Values of transverse speed of sound, bulk modulus, volume per atom and Poisson's ratio for crystals of three elements

This table contains calculated transverse speed of sound, bulk modulus, volume per atom and Poisson's ratio for 7 crystals of three elements. Method: PET-OMat-S. Code: UPET 0.3.1.

| crystal | transverse speed of sound (km/s) | bulk modulus (GPa) | volume per atom (Å³) | Poisson's ratio |
|---|---|---|---|---|
| Mg2TeS (R3m) | 2.1 | 42 | 28.39 | 0.355 |
| ZrHfS (Imm2) | 2.6 | 121 | 19.91 | 0.295 |
| Ti2CuAg (P4mm) | 2.6 | 117 | 15.75 | 0.315 |
| Si3Pb3N8 (P-6) | 2.7 | 98 | 14.12 | 0.278 |
| Y2ScN3 (Immm) | 4.8 | 163 | 13.69 | 0.198 |
| FeNi2Pt (R-3m) | 2.6 | 199 | 12.53 | 0.321 |
| CoNi3B4 (Pm) | 3.9 | 267 | 7.96 | 0.317 |

A higher transverse speed of sound mostly goes with a lower Poisson's ratio in these crystals. Counter to this, CoNi3B4 combines a higher transverse speed of sound than ZrHfS (3.9 km/s against 2.6 km/s) with a higher Poisson's ratio (0.317 against 0.295).